We calculated distance to the site's neighbours and substitution energy for 16 phosphorus-doped crystals that contain sulfur. The method was PBEsol, and the program was VASP 6.6.1.

| crystal | crystal structure | defect | mean distance to neighbours (Å) | substitution energy (eV) |
|---|---|---|---|---|
| MoCS | Cmc2_1 | P-doped, cell of 36 atoms | 1.74 | −0.4 |
| Cu2S | I4_1/amd | P-doped, +0.75% biaxial strain in the (001) plane, cell of 24 atoms | 2.23 | 0.8 |
| Rh3Pb2S2 | R-3m | P-doped, cell of 28 atoms | 2.28 | 0.5 |
| Zn3SeS2 | C222_1 | P-doped, cell of 24 atoms | 2.31 | 2.1 |
| PdS | NiAs type | P-doped, +2% biaxial strain in the (0001) plane, cell of 36 atoms | 2.33 | −0.4 |
| PtSeS | – | P-doped, sheet, cell of 36 atoms | 2.34 | 1.0 |
| MnS | R-3m | P-doped, cell of 28 atoms | 2.39 | 1.3 |
| W2MoSe2S4 | – | P-doped, sheet, cell of 27 atoms | 2.42 | 1.5 |
| Nb2CS | P6_3/mmc | P-doped, cell of 32 atoms | 2.44 | 0.8 |
| Cd2HgS3 | P3m1 | P-doped, cell of 36 atoms | 2.47 | 2.0 |
| Cd5Te4S | R3m | P-doped, cell of 30 atoms | 2.48 | 1.3 |
| MgCd3S4 | P2_1/m | P-doped, cell of 32 atoms | 2.68 | 2.0 |
| PbS | rock salt | P-doped, cell of 32 atoms | 2.89 | 1.8 |
| Pb2TeS | R-3m | P-doped, cell of 28 atoms | 2.92 | 1.6 |
| Hf2SN2 | P6_3/mmc | P-doped, cell of 30 atoms | 2.93 | 2.6 |
| BaNa2S2 | P-3m1 | P-doped, cell of 30 atoms | 3.03 | 3.4 |

The substitution energy and the distance to the site's neighbours tend to rise together. One exception involves P-doped Zn3SeS2 and P-doped Cd5Te4S. Of the two, P-doped Zn3SeS2 has the higher substitution energy, 2.1 eV to 1.3 eV. Its distance to the site's neighbours, at 2.31 Å, is smaller than the 2.48 Å of P-doped Cd5Te4S. The distance to the site's neighbours ranges from 1.74 Å for P-doped MoCS to 3.03 Å for P-doped BaNa2S2.

We consider neutral defects only. Each energy assumes that atoms are exchanged with the pure elements.